Calculated values of density and volume per atom for crystals of two elements

I computed the density and volume per atom of 7 crystals of two elements at the PBEsol+D3(BJ)+ATM level with GPAW, and the table below summarizes the values. I derived the mean atomic mass from the chemical formula, not from the calculations.

| crystal | density (g/cm³) | volume per atom (Å³) | mean atomic mass (u) |
|---|---|---|---|
| MnPt3 (Cu3Au type) | 18.65 | 14.2 | 160.0 |
| In2Au (antifluorite) | 10.54 | 22.4 | 142.2 |
| TiAu (P4/nmm) | 12.65 | 16.1 | 122.4 |
| PtSe2 (CdI2 type) | 10.33 | 18.9 | 117.7 |
| KBr (rock salt) | 2.98 | 33.2 | 59.5 |
| CuCl2 (P4/mmm) | 3.11 | 23.9 | 44.8 |
| TiAu (CsCl type) | 12.49 | 16.3 | 122.4 |

- There is a general tendency for the density to be lower when the volume per atom is larger.
- This does not hold for In2Au and PtSe2. Although the volume per atom of In2Au is larger (22.4 Å³ compared with 18.9 Å³), its density of 10.54 g/cm³ is higher than the 10.33 g/cm³ of PtSe2.
- I obtain the largest volume per atom for KBr, with 33.2 Å³, and the smallest for MnPt3, with 14.2 Å³.